## Computed electron affinity and minimum direct gap: films that contain oxygen

For 17 films that contain oxygen, electron affinity and minimum direct gap were calculated with HSE06@PBE in GPAW and are tabulated below. All crystal structures had been relaxed with r2SCAN before these calculations.

| crystal | crystal structure | film | electron affinity (eV) | minimum direct gap (eV) |
|---|---|---|---|---|
| CsClO3(11-20) | R3m | 12.7 Å | 0.76 | 6.89 |
| LaOF(0001) | R-3m | 13.4 Å | 0.80 | 6.33 |
| LaCO(010) | C2/m | 4.0 Å | 0.81 | 5.22 |
| CaSO4(100) | Cmcm | 10.5 Å | 1.25 | 7.59 |
| BeO(001) | P4_2/mnm | 8.1 Å | 1.25 | 7.07 |
| LuInO3(0001) | R-3 | 9.8 Å | 1.44 | 3.80 |
| MgSiO3(11-20) | R3c | 9.7 Å | 2.29 | 5.47 |
| KIO3(11-20) | R3m | 12.3 Å | 2.59 | 4.22 |
| LiHC2O2(010) | P-1 | 9.4 Å | 2.75 | 4.50 |
| CaMoO4(001) | I4_1/a | 5.7 Å | 3.01 | 5.51 |
| Al2O3(11-20) | R3m | 4.5 Å | 3.02 | 4.90 |
| PbSO3(010) | P2_1/m | 8.1 Å | 3.13 | 3.70 |
| ZrSeO(100) | P4/nmm | 3.6 Å | 3.70 | 2.74 |
| Al4GeO8(001) | C2/m | 15.1 Å | 3.94 | 3.95 |
| Ta2O5(001) | C2/c | 8.0 Å | 4.64 | 4.88 |
| GaInO3(11-20) | R3c | 10.5 Å | 5.30 | 2.92 |
| GeO2(100) | Pbcn | 4.3 Å | 5.51 | 3.96 |

Where the electron affinity is larger, the minimum direct gap is usually smaller. Compared with LuInO3(0001), Al2O3(11-20) has a larger electron affinity (3.02 eV, 1.44 eV) and still a larger minimum direct gap (4.90 eV, 3.80 eV). With 5.51 eV, GeO2(100) tops the table in electron affinity. At the bottom is CsClO3(11-20), with 0.76 eV.